VASP calculations at the PBE+U level supplied the maximum atomic spin moments of the 11 crystals of space group P4/nmm collected here. Mean atomic masses are fixed by the formula alone and are not outputs of the calculations.

```
crystal	max. spin moment of an atom (μB)	mean atomic mass (u)
Ca2VO3F	1.81	28
LiYVO4	0.98	30
NaLaMnO4	2.97	40
Sr2VO3F	1.86	42
CsLaVO4	1.00	55
CsLaCrO4	2.10	55
Ba2VO3F	1.87	56
MnPb2O3F	3.89	77
EuNi2GeSb	6.71	93
GdPt2SiGe	6.92	130
EuPt2As2	6.71	138
```

Where the mean atomic mass is higher, the maximum atomic spin moment is usually larger too. One pair that goes against it is CsLaVO4 and NaLaMnO4. Although CsLaVO4 has the higher mean atomic mass, 55 u compared with 40 u, its maximum atomic spin moment of 1.00 μB is smaller than the 2.97 μB of NaLaMnO4. Those that contain oxygen, 8 in all, reach a mean maximum atomic spin moment of 2.06 μB, while the remaining crystals average 6.78 μB. Replacing one element, step by step, by the one below it in the same group raises the maximum atomic spin moment throughout: Ca2VO3F 1.81 μB, Sr2VO3F 1.86 μB, Ba2VO3F 1.87 μB. The largest maximum atomic spin moment in the table belongs to GdPt2SiGe, at 6.92 μB, and the smallest maximum atomic spin moment to LiYVO4, at 0.98 μB.